Below are calculated lattice parameter c and mean nearest-neighbour distance for 13 crystals of space group P4/mbm that contain boron. Method: r2SCAN, program: VASP 6.6.1. Mean atomic mass is listed for reference. It follows from the formula.

```
crystal  mean atomic mass (u)  c (Å)  mean nearest-neighbour distance (Å)
ScB2C2                     18   3.29                               1.7117
YB2C2                      27   3.59                               1.7529
V3B2                       35   3.01                               2.0829
LaB2C2                     37   3.99                               1.7959
LuB4                       44   3.97                               1.8775
NiPdB                      59   4.55                               2.1169
Nb3B2                      60   3.29                               2.2286
Mo3B2                      62   3.15                               2.1936
TaNb2B2                    78   3.30                               2.2348
CoRe2B2                    91   3.39                               2.0754
RuRe2B2                    99   3.63                               2.1329
Hf3B2                     111   3.49                               2.2776
OsRe2B2                   117   3.69                               2.1396
```

There is no clear trend linking mean nearest-neighbour distance to lattice parameter c among these crystals. The lattice parameter c hardly differs between YB2C2 (3.59 Å) and RuRe2B2 (3.63 Å), yet the mean nearest-neighbour distance does: 1.7529 Å against 2.1329 Å. ScB2C2 3.29 Å, YB2C2 3.59 Å, LaB2C2 3.99 Å: a step down the group each time, and each time a rise in the lattice parameter c.